Table of band gap and electron affinity for a set of sheets that contain selenium

For this screening we calculated the band gap and electron affinity of 10 sheets that contain selenium using HSE06 as implemented in VASP, and the results are collected in the table. We took structures that had already been relaxed with PBE.

| crystal | band gap (eV) | electron affinity (eV) |
|---|---|---|
| InGeBiSe4 | 1.184 | 4.85 |
| Bi3Sb3Se8S | 1.139 | 4.88 |
| InSbSe3 | 0.617 | 5.05 |
| Ge6Sn2Se5S3 | 1.535 | 3.51 |
| ZrSn3Se8 | 0.885 | 5.74 |
| BiSbSeS2 | 1.172 | 5.01 |
| Ge4Se3S | 1.765 | 3.10 |
| WSe2 | 2.005 | 3.49 |
| Bi6Te6SeS2 | 1.486 | 4.48 |
| Pt3Se2S4 | 2.330 | 4.34 |

As a rule, though not without exceptions, a crystal with a larger electron affinity in this table has a smaller band gap. Not every crystal fits, though. Pt3Se2S4 has an electron affinity of 4.34 eV against 3.10 eV for Ge4Se3S, but its band gap, at 2.330 eV, is larger than the 1.765 eV of Ge4Se3S.